### Crystals of space group P4mm that contain selenium with their calculated density, lattice parameter a and maximum atomic spin moment

Below are 6 crystals of space group P4mm that contain selenium with their density, lattice parameter a and maximum atomic spin moment. The values come from PBE+D3(BJ) calculations run in VASP 6.6.1. The mean atomic mass is given for reference. It is derived from the formula, not computed.

| crystal | density (g/cm³) | a (Å) | max. spin moment of an atom (μB) | mean atomic mass (u) |
|---|---|---|---|---|
| Fe3Te2Se | 7.2 | 3.56 | 2.05 | 83.6 |
| Cr4Te3Se | 6.8 | 3.57 | 0.40 | 83.7 |
| Mn4Te3Se | 7.0 | 3.64 | 1.68 | 85.2 |
| Fe4Te3Se | 7.3 | 3.58 | 2.01 | 85.6 |
| CeBiSe2Cl2 | 6.6 | 4.31 | 0.85 | 96.3 |
| PrBiSe2Cl2 | 6.6 | 4.31 | 1.92 | 96.5 |

In most pairs of crystals, the one with the larger lattice parameter a also has the higher mean atomic mass. Not every crystal fits. Mn4Te3Se has the larger lattice parameter a (3.64 Å, against 3.58 Å for Fe4Te3Se) but the lower mean atomic mass (85.2 u, against 85.6 u).